Calculated lattice parameter a and formation energy of crystals of space group Imma that contain fluorine

This table holds 11 crystals of space group Imma that contain fluorine. Its columns give the lattice parameter a and formation energy. All values came from PBE+U calculations in VASP 6.6.1.

| crystal | a (Å) | formation energy (eV/atom) |
|---|---|---|
| Ni2AgAuF7 | 7.171 | -1.75 |
| KMgFeF6 | 7.233 | -3.18 |
| AlNiAg2F7 | 7.302 | -2.51 |
| RbCo2F6 | 7.362 | -2.50 |
| NaSrNi2F7 | 7.379 | -2.99 |
| Li2FeCoF7 | 7.385 | -2.71 |
| K2AlCoF7 | 7.521 | -3.22 |
| FeNiAg2F7 | 7.529 | -2.06 |
| MnTl2NiF7 | 7.777 | -2.40 |
| CsMnTlF6 | 7.818 | -2.66 |
| MnCrTl2F7 | 7.914 | -2.70 |

Ni2AgAuF7 had the highest formation energy in the table, -1.75 eV/atom. K2AlCoF7 had the lowest, -3.22 eV/atom. In these crystals, the formation energy did not follow the lattice parameter a in any clear way.